## Crystals that contain molybdenum: calculated formation energy, density and volume per atom

What follows is a table of 11 crystals that contain molybdenum together with their formation energy, density and volume per atom, each value calculated with PBEsol in VASP 6.6.1.

| crystal | structure | formation energy (eV/atom) | density (g/cm³) | volume per atom (Å³) |
|---|---|---|---|---|
| Al4Pt2Ru2Mo | P3m1 | -0.25 | 8.685 | 16.913 |
| Zr2HfMoF12 | R-3m | -3.04 | 4.031 | 17.634 |
| MoN | rock salt | -0.24 | 9.222 | 9.899 |
| HfTi2Mo3N6 | P3m1 | -1.13 | 8.950 | 9.990 |
| NbNi6Mo | P-6m2 | -0.19 | 9.632 | 11.659 |
| Al2Mo4CO | P-3m1 | -0.32 | 7.546 | 12.813 |
| ZrMoO6 | Pmm2 | -1.94 | 3.801 | 15.465 |
| Ti5Al10Mo | P4mm | -0.41 | 4.061 | 15.462 |
| Zn7Mo | Fm-3m | -0.01 | 8.126 | 14.141 |
| RuMoN2 | P6_3/mmc | -0.12 | 9.607 | 9.724 |
| TlMo3Se3 | P6_3/m | -0.48 | 7.900 | 21.895 |

The highest formation energy in this set belongs to Zn7Mo (-0.01 eV/atom), and the lowest formation energy belongs to Zr2HfMoF12 (-3.04 eV/atom). Comparing the columns shows that a higher formation energy mostly accompanies a higher density, even if the pattern has exceptions. The comparison between MoN and Zn7Mo departs from this pattern, since MoN has the higher density, 9.222 g/cm³ against 8.126 g/cm³, while its formation energy is lower, -0.24 eV/atom against -0.01 eV/atom. The tendency is broken by HfTi2Mo3N6 and Al2Mo4CO as well, since HfTi2Mo3N6 has the higher density (8.950 g/cm³ against 7.546 g/cm³) while its formation energy, -1.13 eV/atom, is lower than the -0.32 eV/atom of Al2Mo4CO. For Zr2HfMoF12 and Ti5Al10Mo, the density is almost equal, at 4.031 g/cm³ and 4.061 g/cm³, whereas the formation energy is clearly different, at -3.04 eV/atom and -0.41 eV/atom.